Computed substitution energy, distance to the site's neighbours and change in volume per atom of zinc-doped crystals

All values in this table were calculated with PET-MAD-S 1.6, using UPET. It covers the substitution energy, distance to the site's neighbours and change in volume per atom of 20 zinc-doped crystals.

| crystal | crystal structure | defect | substitution energy (eV) | mean distance to neighbours (Å) | change in volume (%) |
|---|---|---|---|---|---|
| Ca4Ag2PbBi | R-3m | Zn-doped, cell of 32 atoms | 0.22 | 3.523 | 0.0 |
| La4InTe3 | I4/mmm | Zn-doped, cell of 32 atoms | 0.64 | 3.188 | -0.9 |
| SrTe | rock salt | Zn-doped, cell of 32 atoms | 4.21 | 3.144 | -0.2 |
| Li7Mg | P-6m2 | Zn-doped, cell of 48 atoms | -0.19 | 2.948 | -2.2 |
| InAg6Sn | P4/mmm | Zn-doped, cell of 32 atoms | -0.10 | 2.908 | -1.5 |
| BaAl4 | I4/mmm | Zn-doped, cell of 25 atoms | -0.10 | 2.648 | -0.8 |
| W2Si3Ge | P2/m | Zn-doped, cell of 24 atoms | 0.11 | 2.642 | -0.4 |
| PdPtSi2 | Pmn2_1 | Zn-doped, cell of 32 atoms | -0.28 | 2.639 | 0.0 |
| AlGaIn2Sb4 | P3m1 | Zn-doped, cell of 32 atoms | 0.19 | 2.619 | -1.6 |
| Hf2Al3Cu | R-3m | Zn-doped, cell of 24 atoms | 0.48 | 2.576 | -0.2 |
| LaCu2Ge2 | I4/mmm | Zn-doped, cell of 25 atoms | 0.67 | 2.471 | -0.1 |
| Al3Ga3SbAs3P2 | P31m | Zn-doped, cell of 36 atoms | 0.45 | 2.447 | -0.1 |
| GaAlAs2 | Cm | Zn-doped, cell of 36 atoms | 0.47 | 2.437 | -0.2 |
| In6SbP5 | Pm | Zn-doped, cell of 24 atoms | 0.32 | 2.417 | -2.3 |
| AlB2 | P6/mmm | Zn-doped, cell of 24 atoms | 0.82 | 2.397 | 0.9 |
| AlInB2P4 | R3m | Zn-doped, cell of 32 atoms | -0.23 | 2.316 | 3.2 |
| MgHf2IN3 | P4/mmm | Zn-doped, cell of 28 atoms | 2.21 | 2.240 | 0.0 |
| Cd5HgO6 | C2/m | Zn-doped, cell of 36 atoms | -0.11 | 2.225 | -1.3 |
| GaInCu2O4 | P-3m1 | Zn-doped, cell of 32 atoms | 1.14 | 2.137 | 0.8 |
| GaIn3N4 | P-43m | Zn-doped, cell of 32 atoms | 1.04 | 2.062 | -1.4 |

The data showed no consistent trend between the substitution energy and the distance to the site's neighbours. Averaged over the 5 crystals that contain gallium, the distance to the site's neighbours was 2.340 Å. For the rest it was 2.685 Å. Of all entries, Zn-doped Ca4Ag2PbBi had the largest distance to the site's neighbours (3.523 Å) and Zn-doped GaIn3N4 the smallest (2.062 Å). Defect energies were computed for neutral defects, with atoms exchanged against the pure elements.